### Change in volume per atom and distance to the site's neighbours calculated for arsenic-doped crystals

Calculated values of the change in volume per atom and distance to the site's neighbours for 10 arsenic-doped crystals are summarized below. The calculations used CHGNet 0.3.0 as implemented in the chgnet package.

| crystal | crystal structure | defect | change in volume (%) | mean distance to neighbours (Å) |
|---|---|---|---|---|
| BaCa2S3 | P-3m1 | As-doped, cell of 24 atoms | 0.9 | 2.9665 |
| Cd2SeS | R-3m | As-doped, cell of 28 atoms | 0.1 | 2.7841 |
| MgIn2S4 | spinel | As-doped, cell of 28 atoms | 0.9 | 2.6934 |
| CdTe | wurtzite | As-doped, cell of 36 atoms | −1.3 | 2.6420 |
| AgInTe2 | I-42d | As-doped, cell of 32 atoms | −1.9 | 2.6083 |
| NbP | I4_1md | As-doped, cell of 36 atoms | 0.5 | 2.6029 |
| SiGe7 | P3m1 | As-doped, cell of 32 atoms | 0.8 | 2.5455 |
| Ba5Ta4O15 | P-3m1 | As-doped, cell of 24 atoms | 8.1 | 2.4940 |
| Si13Ge | R3m | As-doped, cell of 42 atoms | 0.0 | 2.4053 |
| ZnS | P6_3mc | As-doped, cell of 32 atoms | 0.7 | 2.3725 |

Within this table, the distance to the site's neighbours and the change in volume per atom show no clear relation. Of all entries, As-doped Ba5Ta4O15 shows the largest change in volume per atom and As-doped AgInTe2 the smallest, at 8.1 % and −1.9 % respectively.